# Calculated product of resistivity and mean free path and mean nearest-neighbour distance for crystals of two elements

This table gives computed product of resistivity and mean free path and mean nearest-neighbour distance for 12 crystals of two elements. The calculations used rev-vdW-DF2 as implemented in VASP.

```
crystal,structure,resistivity × mean free path (×10⁻¹⁶ Ω m²),mean nearest-neighbour distance (Å)
FeSe,NiAs type,8.8,2.4954
TiN,rock salt,6.0,2.1151
VS2,R-3m,13.0,2.3424
TiC,rock salt,24.0,2.1594
RhTe2,CdI2 type,12.5,2.6601
TaAs,WC type,65.2,2.6240
LaS,rock salt,11.1,2.9247
Al2Pt,antifluorite,8.3,2.5653
FeSe,rock salt,5.9,2.5389
FeSe,zinc blende,10.3,2.2727
MgRh,CsCl type,7.8,2.6842
ZnAu,CsCl type,8.3,2.7401
```

The table gives no clear link between the mean nearest-neighbour distance and the product of resistivity and mean free path. Among these crystals, the product of resistivity and mean free path is largest for TaAs (65.2 ×10⁻¹⁶ Ω m²). It is smallest for FeSe (rock salt) (5.9 ×10⁻¹⁶ Ω m²).